This memo collects calculated distance to the site's neighbours and change in volume per atom for 15 point defects in crystals that contain copper. The calculations were run with PBE in GPAW.

```json
[
  {"crystal": "Cu2O", "crystal structure": "Pn-3m", "defect": "N-doped, cell of 24 atoms", "mean distance to neighbours (Å)": 1.8258, "change in volume (%)": -0.58},
  {"crystal": "GaCuTeS", "crystal structure": "I2_12_12_1", "defect": "As-doped, cell of 32 atoms", "mean distance to neighbours (Å)": 2.4229, "change in volume (%)": 0.75},
  {"crystal": "CuRh2Se4", "crystal structure": "spinel", "defect": "12.5% As", "mean distance to neighbours (Å)": 2.4395, "change in volume (%)": -0.97},
  {"crystal": "NbCu3Se4", "crystal structure": "P-43m", "defect": "As-doped, cell of 32 atoms", "mean distance to neighbours (Å)": 2.4526, "change in volume (%)": 0.05},
  {"crystal": "BaGa4Cu3", "crystal structure": "P4/mmm", "defect": "8.33% Co", "mean distance to neighbours (Å)": 2.4856, "change in volume (%)": -1.06},
  {"crystal": "Ga2CuAgSe4", "crystal structure": "I-4", "defect": "Zn-doped, cell of 32 atoms", "mean distance to neighbours (Å)": 2.5317, "change in volume (%)": 0.28},
  {"crystal": "Al3NiCu", "crystal structure": "P3m1", "defect": "25% Co", "mean distance to neighbours (Å)": 2.5534, "change in volume (%)": -0.17},
  {"crystal": "GaCuSe2", "crystal structure": "I-42d", "defect": "Mg-doped, cell of 32 atoms", "mean distance to neighbours (Å)": 2.5870, "change in volume (%)": 2.64},
  {"crystal": "Cu", "crystal structure": "fcc", "defect": "3.7% Ag", "mean distance to neighbours (Å)": 2.6327, "change in volume (%)": 1.69},
  {"crystal": "TaCu3S4", "crystal structure": "P-43m", "defect": "Sb-doped, cell of 32 atoms", "mean distance to neighbours (Å)": 2.6466, "change in volume (%)": 1.42},
  {"crystal": "Al3CuRu", "crystal structure": "I4mm", "defect": "Sn-doped, cell of 25 atoms", "mean distance to neighbours (Å)": 2.7793, "change in volume (%)": 2.50},
  {"crystal": "Al5Cu3", "crystal structure": "Pm", "defect": "16.7% Ag", "mean distance to neighbours (Å)": 2.7818, "change in volume (%)": 3.01},
  {"crystal": "Ti2Al3Cu", "crystal structure": "Cm", "defect": "16.7% Zn", "mean distance to neighbours (Å)": 2.7900, "change in volume (%)": -0.57},
  {"crystal": "NaCuSe", "crystal structure": "Cmme", "defect": "Cd-doped, +0.8% biaxial strain in the (110) plane, cell of 24 atoms", "mean distance to neighbours (Å)": 2.9849, "change in volume (%)": 3.05},
  {"crystal": "Al4CuPt", "crystal structure": "I422", "defect": "Pb-doped, cell of 24 atoms", "mean distance to neighbours (Å)": 3.1346, "change in volume (%)": 3.21}
]
```

Of the crystals in the table, Pb-doped Al4CuPt has the largest distance to the site's neighbours, at 3.1346 Å, and N-doped Cu2O has the smallest, at 1.8258 Å. The change in volume per atom and the distance to the site's neighbours mostly move in the same direction. A crystal with a larger change in volume per atom usually also has a larger distance to the site's neighbours. Compare Mg-doped GaCuSe2 and Ti2Al3Cu with 16.7% Zn: the change in volume per atom is larger for Mg-doped GaCuSe2 (2.64 % as opposed to -0.57 %), yet the distance to the site's neighbours of Mg-doped GaCuSe2 is smaller, at 2.5870 Å against 2.7900 Å. N-doped Cu2O and Ti2Al3Cu with 16.7% Zn have nearly the same change in volume per atom (-0.58 % and -0.57 %), yet their values of distance to the site's neighbours differ clearly: 1.8258 Å and 2.7900 Å. The mean distance to the site's neighbours is 2.8078 Å for the 5 crystals that contain aluminium, and 2.5009 Å for all the others.